Table of crystals of space group Pn-3m that contain oxygen with their mean nearest-neighbour distance and formation energy

Below you'll find mean nearest-neighbour distance and formation energy for 6 crystals of space group Pn-3m that contain oxygen. These are calculated values (PBE, run in Quantum ESPRESSO 7.5). The mean atomic mass is taken from the formula, not from any of the calculations.

```json
[
  {"crystal": "Li2O", "mean nearest-neighbour distance (Å)": 1.805, "formation energy (eV/atom)": -1.581, "mean atomic mass (u)": 10},
  {"crystal": "Na2O", "mean nearest-neighbour distance (Å)": 2.192, "formation energy (eV/atom)": -0.962, "mean atomic mass (u)": 21},
  {"crystal": "Cu2O", "mean nearest-neighbour distance (Å)": 1.863, "formation energy (eV/atom)": -0.389, "mean atomic mass (u)": 48},
  {"crystal": "In2O", "mean nearest-neighbour distance (Å)": 2.209, "formation energy (eV/atom)": -0.303, "mean atomic mass (u)": 82},
  {"crystal": "Ag2O", "mean nearest-neighbour distance (Å)": 2.085, "formation energy (eV/atom)": -0.085, "mean atomic mass (u)": 77},
  {"crystal": "Hg2O", "mean nearest-neighbour distance (Å)": 2.284, "formation energy (eV/atom)": 0.085, "mean atomic mass (u)": 139}
]
```

The mean nearest-neighbour distance ranges from 1.805 Å for Li2O up to 2.284 Å for Hg2O. Broadly, the crystals with a higher mean atomic mass are the ones with a larger mean nearest-neighbour distance, though there are exceptions. One exception is Cu2O compared with Na2O: the mean atomic mass of Cu2O is higher (48 u against 21 u), but its mean nearest-neighbour distance is smaller, at 1.863 Å against 2.192 Å.